The table lists the volume per atom, band gap and effective electron mass of 8 crystals of space group R3m, calculated with r2SCAN in the unnamed code.

| crystal | volume per atom (Å³) | band gap (eV) | electron mass (mₑ) |
|---|---|---|---|
| KBrO3 | 16.913 | 4.2 | 0.68 |
| BaMgTi2O6 | 12.530 | 3.0 | 1.74 |
| MgZn3SiSnO8 | 10.569 | 2.3 | 0.29 |
| CuSeCN | 19.542 | 2.2 | 0.54 |
| ScAgSeS | 20.668 | 1.4 | 1.22 |
| GaIn6P7 | 24.979 | 0.9 | 0.10 |
| Ga3In2N5 | 13.022 | 0.5 | 0.09 |
| CdPbTeSe | 28.653 | 0.4 | 0.18 |

BaMgTi2O6 has the largest effective electron mass (1.74 mₑ), while Ga3In2N5 has the smallest effective electron mass (0.09 mₑ). On the whole, the effective electron mass rises with the band gap. Compare MgZn3SiSnO8 with ScAgSeS: the band gap is 2.3 eV against 1.4 eV, so larger for MgZn3SiSnO8, while the effective electron mass of MgZn3SiSnO8 is smaller, 0.29 mₑ against 1.22 mₑ.